## Calculated effective hole mass, formation energy, band gap and mean nearest-neighbour distance for crystals that contain strontium

The numbers below are calculated, not measured. They give effective hole mass, formation energy, band gap and mean nearest-neighbour distance for 6 crystals that contain strontium, from PBEsol runs in ABINIT 10.8.3.

\begin{tabular}{lrrrr}
\hline
crystal & hole mass (mₑ) & formation energy (eV/atom) & band gap (eV) & mean nearest-neighbour distance (Å) \\
\hline
SrCaC2O6 (R-3) & 2.55 & -2.34 & 4.987 & 1.52 \\
SrW2PbO8 (I-4) & 2.24 & -2.34 & 3.539 & 1.92 \\
Sr2TiSnO6 (Fm-3m) & 1.08 & -2.76 & 3.215 & 2.12 \\
SrMgTi2O6 (I-42m) & 1.07 & -3.04 & 2.305 & 2.03 \\
Sr2NbBiO6 (I4/m) & 0.43 & -2.51 & 2.149 & 2.14 \\
Sr2TiPbO6 (P4mm) & 1.46 & -2.44 & 0.763 & 2.09 \\
\hline
\end{tabular}

Crystals with a larger mean nearest-neighbour distance mostly have a smaller effective hole mass. It's a tendency, not a rule. It doesn't hold for every pair. Sr2TiSnO6 has a mean nearest-neighbour distance of 2.12 Å and SrMgTi2O6 one of 2.03 Å. Still, the effective hole mass of Sr2TiSnO6 (1.08 mₑ) is larger than that of SrMgTi2O6 (1.07 mₑ).